## Band gap on the k-point mesh and maximum atomic spin moment of crystals that contain yttrium

This table holds band gap on the k-point mesh and maximum atomic spin moment for 12 crystals that contain yttrium. The values come from r2SCAN calculations in VASP. All calculations use structures relaxed earlier with PBE+U. A gap below 0.1 eV counts as zero.

\begin{tabular}{lrr}
\hline
crystal & gap on the k-point mesh (eV) & max. spin moment of an atom (μB) \\
\hline
Y3Fe5GeO14 (P3) & 1.45 & 4.04 \\
BaY2Mn2O7 (I4/mmm) & 0.00 & 3.78 \\
Y2FeO4 (Pbca) & 1.19 & 3.57 \\
YMn4Cu3O12 (Im-3) & 0.00 & 3.35 \\
YMn4Ni3O12 (Im-3) & 0.00 & 3.11 \\
YCo2F8 (I-42m) & 0.00 & 3.03 \\
BaY2Cr2O7 (C2/m) & 2.40 & 2.79 \\
KYMnO4 (Pbcm) & 0.15 & 2.76 \\
BaYNiF7 (C2/c) & 2.59 & 1.76 \\
YV3CuO8 (P3m1) & 0.42 & 1.08 \\
NaYV3O8 (P3m1) & 0.33 & 1.03 \\
YNiSn2O7 (Cmme) & 0.84 & 0.96 \\
\hline
\end{tabular}

Across these entries, band gap on the k-point mesh and maximum atomic spin moment vary without a clear connection. The maximum atomic spin moment ranges from 0.96 μB for YNiSn2O7 to 4.04 μB for Y3Fe5GeO14.